### Distance to the site's neighbours, change in volume per atom and maximum atomic spin moment for a set of point defects in crystals that contain oxygen

The table lists the distance to the site's neighbours, change in volume per atom and maximum atomic spin moment of 11 point defects in crystals that contain oxygen. All values were calculated with PBEsol in GPAW 26.7.0.

```
crystal    crystal structure                      defect  mean distance to neighbours (Å)  change in volume (%)  max. spin moment of an atom (μB)
TiFeO3                   R-3                      25% Mn                            1.943                  −1.3                             3.561
LuScTi2O7                 C2                       25% V                            1.810                  −0.7                             0.828
ZrHf2TiO8                 Pm  Ta-doped, cell of 24 atoms                            2.068                  −0.5                             0.436
GeO2                  P3_221                     5.56% N                            1.853                   0.1                             0.308
Ta3NbO10                  Cm                       10% N                            1.931                   1.2                             0.239
Sr3P2O8                 R-3m                     3.12% F                            2.217                   1.2                             0.276
YAl3O6                    R3                    8.33% Ge                            2.070                   2.3                             0.250
Zn2Sn3O8              P6_3mc   P-doped, cell of 26 atoms                            2.521                   2.6                             0.220
Sr3AlO4F              I4/mcm  Cd-doped, cell of 36 atoms                            2.083                   3.2                             0.122
CaCO3                   R-3c                      25% Al                            1.707                   4.0                             0.192
AlBiO3                   R3c  Pb-doped, cell of 40 atoms                            2.245                   5.2                             0.209
```

The maximum atomic spin moment tends to fall as the change in volume per atom rises. Compare Pb-doped AlBiO3 and Cd-doped Sr3AlO4F. The change in volume per atom is 5.2 % for Pb-doped AlBiO3 and 3.2 % for Cd-doped Sr3AlO4F. The maximum atomic spin moment of Pb-doped AlBiO3, 0.209 μB, is nevertheless larger than that of Cd-doped Sr3AlO4F, 0.122 μB. Averaged over the 3 crystals that contain titanium, the change in volume per atom is −0.8 %. The other crystals average 2.5 %. Of all entries, Pb-doped AlBiO3 has the largest change in volume per atom (5.2 %). TiFeO3 with 25% Mn has the smallest (−1.3 %).